Computed mean nearest-neighbour distance, formation energy and maximum atomic spin moment across crystals of space group R-3 that contain oxygen

This table covers 8 crystals of space group R-3 that contain oxygen. Their mean nearest-neighbour distance, formation energy and maximum atomic spin moment come from r2SCAN calculations run in VASP.

| crystal | mean nearest-neighbour distance (Å) | formation energy (eV/atom) | max. spin moment of an atom (μB) |
|---|---|---|---|
| Sr2LaRuO6 | 2.12 | −2.67 | 2.117 |
| CoNiO3 | 1.88 | −1.23 | 1.159 |
| NaY2FeO6 | 1.96 | −2.66 | 2.596 |
| TiFeO3 | 1.94 | −2.58 | 3.707 |
| BaLa2FeO6 | 2.08 | −2.79 | 1.911 |
| AlIn2RuO6 | 1.96 | −1.90 | 0.825 |
| NaSc2FeO6 | 1.94 | −2.56 | 2.572 |
| NaLa2FeO6 | 2.00 | −2.71 | 2.576 |

Crystals with a higher formation energy mostly have a smaller mean nearest-neighbour distance. The tendency fails for AlIn2RuO6 and TiFeO3. Although AlIn2RuO6 has the higher formation energy, −1.90 eV/atom against −2.58 eV/atom, its mean nearest-neighbour distance of 1.96 Å is larger than the 1.94 Å of TiFeO3. The formation energy ranges from −2.79 eV/atom for BaLa2FeO6 to −1.23 eV/atom for CoNiO3. The 5 crystals that contain iron have a mean formation energy of −2.66 eV/atom, the others one of −1.93 eV/atom.